The table lists the work function and density of states near the Fermi level of 13 films that contain sulfur, calculated with PBE in Quantum ESPRESSO 7.5. The crystal structures had been relaxed with PBEsol before these calculations.

```
crystal	crystal structure	film	work function (eV)	DOS within 0.2 eV of the Fermi level (states/eV per atom)
ScS(110)	rock salt	3.6 Å	3.1	1.0
NiS(110)	rock salt	13.2 Å	4.9	0.8
NaMoSO(11-20)	R3m	7.6 Å	2.7	0.4
NbVS4(100)	Cmmm	16.4 Å	5.3	0.7
Ir5S2O8(100)	–	11 Å, S at the surface	5.3	0.6
Ni3S2(0001)	R32	14.0 Å	5.2	0.7
LiTiS2(10-10)	P-3m1	5.9 Å	4.7	0.8
TlNi2S2(101)	–	7 Å, S at the surface	4.8	0.9
Co3Te4S2(010)	–	9 Å, S at the surface	5.0	0.8
Mg2HgPbS4(110)	–	11 Å, Pb at the surface	3.7	0.1
MnCdSeS(11-20)	R3m	7.6 Å	4.4	0.1
TlNi2SeS(101)	–	7 Å, Se at the surface	4.3	1.0
Ni2TeS(11-20)	–	8 Å, S at the surface	5.1	0.7
```

No consistent trend connects the densities of states near the Fermi level to the work functions in this set.